For 17 crystals that contain germanium, the density and Poisson's ratio were computed with PBE in VASP 6.6.1. The table shows them. For completeness: the mean atomic mass is derived from the formula alone.

| crystal | structure | density (g/cm³) | Poisson's ratio | mean atomic mass (u) |
|---|---|---|---|---|
| MgGeO3 | Cm | 4.3 | 0.288 | 29.0 |
| SiGe2SnO8 | P2 | 5.9 | 0.279 | 35.0 |
| GeTe | R3m | 5.9 | 0.206 | 100.1 |
| AlRu4Ge3 | Im-3m | 9.8 | 0.336 | 81.1 |
| SiGeSnO6 | P1 | 3.8 | 0.228 | 35.0 |
| NiPdGe | Amm2 | 9.5 | 0.379 | 79.2 |
| Ge4TeS3 | Pm-3m | 4.8 | 0.197 | 64.3 |
| Ca6Ge2SO | Fm-3m | 2.9 | 0.218 | 43.4 |
| GePb3Se4 | Pm-3m | 7.4 | 0.253 | 126.3 |
| Si3Ge5 | P-43m | 4.2 | 0.196 | 55.9 |
| Ga2Ge2O7 | Fd-3m | 6.0 | 0.385 | 36.1 |
| Si2Ge3Sn | Pmn2_1 | 4.5 | 0.206 | 65.5 |
| Mg8Si3Ge | Pm-3m | 2.3 | 0.172 | 29.3 |
| SiGeO4 | I-4m2 | 4.6 | 0.264 | 27.5 |
| Ti2GeO6 | C2 | 2.7 | 0.013 | 29.4 |
| Ta4GeC3 | P-43m | 10.6 | 0.458 | 104.1 |
| GeTe | NiAs type | 6.0 | 0.246 | 100.1 |

- As a tendency, a higher Poisson's ratio goes with a higher density.
- An exception is MgGeO3: its Poisson's ratio is higher than that of GeTe (R3m) (0.288 against 0.206), yet its density is lower (4.3 g/cm³ against 5.9 g/cm³).
- NiPdGe and Ga2Ge2O7 have nearly the same Poisson's ratio (0.379 and 0.385) but clearly different densities (9.5 g/cm³ and 6.0 g/cm³).

Calculations of this kind do not show whether all of these crystals can be made, and some of them exist only on paper.